## Density, effective hole mass and formation energy of crystals that contain zinc, computed values

Listed here are 10 crystals that contain zinc together with their density, effective hole mass and formation energy, which were computed with HSE06 using VASP. The mean atomic mass listed in the table is not a result of the calculations but follows directly from the chemical formula.

```
crystal                density (g/cm³)  hole mass (mₑ)  formation energy (eV/atom)  mean atomic mass (u)
ZnSnAs2 (I-42d)                  5.445           0.099                       -0.27                    83
ZnCd3TeSe2S (Amm2)               5.330           0.281                       -0.67                    90
MgZn2BeTe4 (P3m1)                4.928           0.356                       -0.64                    84
ZnCd3Te2SeS (Pm)                 5.400           0.251                       -0.61                    96
CsZnAs (P-6m2)                   4.882           0.201                       -0.52                    91
ZnSiBiSb (I2_12_12_1)            6.098           0.061                        0.07                   106
ZnSiAs2 (I-42d)                  4.679           0.210                       -0.29                    61
Zn3PbTe4 (P-43m)                 5.680           0.505                       -0.43                   114
ZnIn2S4 (P-42m)                  4.134           0.524                       -0.75                    60
ZnAlSeN (R3m)                    4.935           0.256                       -0.66                    46
```

There is a general tendency for the formation energy to be lower in crystals whose effective hole mass is larger. Zn3PbTe4 and ZnAlSeN go against this: Zn3PbTe4 has the larger effective hole mass of the two (0.505 mₑ against 0.256 mₑ), yet its formation energy is higher (-0.43 eV/atom against -0.66 eV/atom). Taken separately, the 3 crystals that contain sulfur average -0.68 eV/atom in formation energy, and the rest average -0.39 eV/atom. At one end of the range stands ZnSiBiSb, whose formation energy of 0.07 eV/atom is the highest in the table, and at the other end ZnIn2S4, with -0.75 eV/atom.